Each row is one of 9 point defects in crystals that contain nitrogen. The columns hold the distance to the site's neighbours and density of states near the Fermi level. We calculated them in Quantum ESPRESSO with PBEsol.

| crystal | crystal structure | defect | mean distance to neighbours (Å) | DOS within 0.4 eV of the Fermi level (states/eV per atom) |
|---|---|---|---|---|
| TaWN2 | P-6m2 | P-doped, cell of 36 atoms | 2.335 | 0.39 |
| NbN | WC type | 5.56% Bi | 2.420 | 0.13 |
| NbW2CN2 | Amm2 | 25% O | 2.239 | 0.40 |
| HfMoN2 | P-6m2 | 11.1% V | 2.127 | 0.54 |
| Hf3NbN4 | Pm-3m | S-doped, cell of 32 atoms | 2.393 | 0.38 |
| Hf2CN | R-3m | 25% P | 2.423 | 0.25 |
| Hf3TiN4 | Pmmm | W-doped, cell of 32 atoms | 2.218 | 0.34 |
| TiWN | P3m1 | Mn-doped, cell of 27 atoms | 2.032 | 0.47 |
| Nb2Cr2CN | P4mm | Zr-doped, cell of 24 atoms | 2.207 | 0.49 |

Compare the density of states near the Fermi level with the distance to the site's neighbours. On the whole, a higher density of states near the Fermi level comes with a smaller distance to the site's neighbours. Take P-doped TaWN2 and W-doped Hf3TiN4. The density of states near the Fermi level of P-doped TaWN2 is higher, 0.39 states/eV per atom against 0.34 states/eV per atom. But its distance to the site's neighbours is larger, 2.335 Å against 2.218 Å. The density of states near the Fermi level spans a range from 0.13 states/eV per atom for NbN with 5.56% Bi to 0.54 states/eV per atom for HfMoN2 with 11.1% V.